All values in the table were calculated with PBEsol in the unnamed code and give the maximum shift of a host atom, maximum gap near the Fermi level and defect formation energy of 12 point defects in crystals that contain magnesium.

<table>
<tr><th>crystal</th><th>crystal structure</th><th>defect</th><th>max. shift of a host atom (Å)</th><th>max. gap near the Fermi level (eV)</th><th>defect formation energy (eV)</th></tr>
<tr><td>MgCdSeS</td><td>Pmm2</td><td>Mg-on-Cd antisite, cell of 32 atoms</td><td>0.1</td><td>1.68</td><td>-1.419</td></tr>
<tr><td>MgTiO3</td><td>–</td><td>Ti-on-Mg antisite, sheet, cell of 30 atoms</td><td>0.2</td><td>2.62</td><td>0.765</td></tr>
<tr><td>MgZnO2</td><td>P3m1</td><td>O interstitial, cell of 37 atoms</td><td>0.8</td><td>1.53</td><td>1.554</td></tr>
<tr><td>Mg2SnPbSe4</td><td>Pmm2</td><td>Sn-on-Mg antisite (site 1 of 2), cell of 32 atoms</td><td>0.2</td><td>0.27</td><td>1.610</td></tr>
<tr><td>Na4Mg4Sb3P</td><td>Cm</td><td>Na vacancy (site 4 of 4), cell of 47 atoms</td><td>0.3</td><td>0.51</td><td>1.620</td></tr>
<tr><td>Mg5ZnO6</td><td>Cm</td><td>Li interstitial, cell of 37 atoms</td><td>0.2</td><td>2.57</td><td>1.627</td></tr>
<tr><td>MgPbTeSe</td><td>R3m</td><td>Te-on-Pb antisite, cell of 28 atoms</td><td>0.4</td><td>0.35</td><td>1.892</td></tr>
<tr><td>MgZnCd2S4</td><td>Pm</td><td>Cu interstitial, cell of 33 atoms</td><td>0.2</td><td>1.26</td><td>2.290</td></tr>
<tr><td>MgO</td><td>wurtzite</td><td>H interstitial, cell of 37 atoms</td><td>0.8</td><td>3.23</td><td>2.500</td></tr>
<tr><td>Mg2ZnO3</td><td>P-3m1</td><td>H interstitial, cell of 49 atoms</td><td>0.4</td><td>2.53</td><td>2.780</td></tr>
<tr><td>MgZn6Te2Se5</td><td>R3m</td><td>Se vacancy (site 3 of 5), cell of 41 atoms</td><td>0.7</td><td>0.40</td><td>3.629</td></tr>
<tr><td>MgZnSiO4</td><td>Imma</td><td>O vacancy (next to 1 Mg, 1 Si and 2 Zn), cell of 27 atoms</td><td>0.3</td><td>1.29</td><td>5.181</td></tr>
</table>

For these crystals, defect formation energy and maximum gap near the Fermi level are not clearly related. Of all entries, the H interstitial in MgO has the largest maximum gap near the Fermi level and the Sn-on-Mg antisite in Mg2SnPbSe4 the smallest maximum gap near the Fermi level, with 3.23 eV and 0.27 eV. The defects are neutral, and their energies refer to atoms exchanged with the pure elements.